Listed below are 14 crystals of space group P3m1 that contain carbon together with their volume per atom, density of states near the Fermi level and formation energy. The values come from LAK calculations performed in VASP.

```
crystal    volume per atom (Å³)  DOS within 0.2 eV of the Fermi level (states/eV per atom)  formation energy (eV/atom)
ZrTa2SiC4                  13.9                                                        0.6                      -0.104
TiMoSiC3                   12.4                                                        0.4                       0.077
TaNb2CN2                   11.3                                                        0.4                      -0.949
TiWSiC3                    12.4                                                        0.4                       0.086
TaW2CN2                    10.8                                                        0.3                      -0.407
TaWC                       13.3                                                        0.3                      -0.350
Zr2HfCN2                   12.5                                                        0.3                      -1.607
Ta2NbSiC4                  13.5                                                        0.2                      -0.056
AlWCN                      12.0                                                        0.2                      -0.301
Ge2Pb3C                    29.8                                                        0.2                       0.759
Si3C                       15.1                                                        0.1                       0.331
Ge5C                       20.4                                                        0.1                       0.458
Ge3Sn2C3                   17.7                                                        0.1                       0.725
Si4GeC                     17.7                                                        0.0                       0.392
```

The volumes per atom range from 10.8 Å³ for TaW2CN2 to 29.8 Å³ for Ge2Pb3C. A larger volume per atom usually goes with a higher formation energy in this table. ZrTa2SiC4 and TiWSiC3 run counter to this tendency. ZrTa2SiC4 has the larger volume per atom of the two, 13.9 Å³ against 12.4 Å³, but a lower formation energy, -0.104 eV/atom against 0.086 eV/atom. Although their volumes per atom are almost equal, at 12.4 Å³ and 12.5 Å³, TiMoSiC3 and Zr2HfCN2 differ markedly in formation energy: 0.077 eV/atom against -1.607 eV/atom. The 4 crystals that contain germanium have a mean volume per atom of 21.4 Å³, compared with 12.7 Å³ for the others.